We calculated the volume per atom, minimum optical phonon frequency and maximum zone-centre phonon frequency without LO shift of 14 crystals that contain manganese with SevenNet-l3i5, using SevenNet 0.13.0. The results are given in the table. The column for mean atomic mass is derived from the formula alone.

| crystal | volume per atom (Å³) | min. optical phonon at Γ (cm⁻¹) | mean atomic mass (u) | max. phonon at Γ, no LO shift (cm⁻¹) |
|---|---|---|---|---|
| Mn3FeSb4 (P2/m) | 19.35 | 45.68 | 88.46 | 199.5 |
| TiMnN2 (P6_3/mmc) | 8.93 | 82.25 | 32.70 | 613.4 |
| HfMnO3 (R-3) | 12.47 | 104.97 | 56.29 | 615.5 |
| Li2MnO2 (P-3m1) | 9.61 | 192.65 | 20.16 | 539.0 |
| NaMn2InS4 (I-42m) | 24.39 | 78.72 | 46.99 | 294.2 |
| MgMnCo2Ag2 (P2_1/m) | 14.59 | 59.72 | 68.81 | 298.6 |
| Mn2AgPdAs2 (P-4m2) | 16.64 | 34.51 | 79.00 | 241.3 |
| Mn6AlIn (Pm-3) | 12.51 | 104.90 | 58.93 | 408.0 |
| MnFe3CoNi3 (P-4m2) | 11.00 | 69.25 | 57.19 | 232.4 |
| MnRu2Si (Heusler) | 12.99 | 158.13 | 71.29 | 300.6 |
| MnNi2Pt (Pmmm) | 12.52 | 68.62 | 91.85 | 245.5 |
| Ca4MnS5 (P-6m2) | 26.91 | 34.78 | 37.55 | 354.1 |
| MnFe7 (Cmmm) | 11.31 | -27.38 | 55.73 | 279.3 |
| MnMoB8 (P2/m) | 8.10 | 132.34 | 23.74 | 927.3 |

Where the mean atomic mass is higher, the maximum zone-centre phonon frequency without LO shift is usually lower. The tendency does not hold for Mn6AlIn and NaMn2InS4. Although the mean atomic mass of Mn6AlIn is higher (58.93 u against 46.99 u), its maximum zone-centre phonon frequency without LO shift is higher (408.0 cm⁻¹ against 294.2 cm⁻¹). The table lists imaginary frequencies as negative numbers. Where one appears, the structure is unstable as given.